## Density of states near the Fermi level and Fermi velocity of crystals that contain nickel

The table lists the density of states near the Fermi level and Fermi velocity of 8 crystals that contain nickel, calculated with PBE+rVV10L in VASP. Relaxation of the structures was done first, with PBE.

| crystal | structure | DOS within 0.2 eV of the Fermi level (states/eV per atom) | mean Fermi velocity (×10⁵ m/s) |
|---|---|---|---|
| Ni2RuSn | Heusler | 1.31 | 1.53 |
| NiPdSn2 | P-3m1 | 0.53 | 7.07 |
| NiAgSn2 | P-3m1 | 0.44 | 7.58 |
| Ni2RuSi | Heusler | 1.19 | 1.72 |
| NiAuSn2 | P-3m1 | 0.46 | 7.21 |
| GaNi2Ru | Heusler | 1.44 | 1.62 |
| NiBi | NiAs type | 0.66 | 5.89 |
| Ni2RuGe | Heusler | 1.32 | 1.68 |

Of all entries, GaNi2Ru has the highest density of states near the Fermi level, at 1.44 states/eV per atom, and NiAgSn2 the lowest, at 0.44 states/eV per atom. Crystals with a higher Fermi velocity mostly have a lower density of states near the Fermi level. GaNi2Ru goes against this: its Fermi velocity is higher than that of Ni2RuSn (1.62 ×10⁵ m/s against 1.53 ×10⁵ m/s), yet its density of states near the Fermi level is higher (1.44 states/eV per atom against 1.31 states/eV per atom). The 4 crystals that contain ruthenium have a mean density of states near the Fermi level of 1.31 states/eV per atom, the others one of 0.52 states/eV per atom. In the series Ni2RuSi 1.19 states/eV per atom, Ni2RuGe 1.32 states/eV per atom, Ni2RuSn 1.31 states/eV per atom, the density of states near the Fermi level shows no steady trend down the group.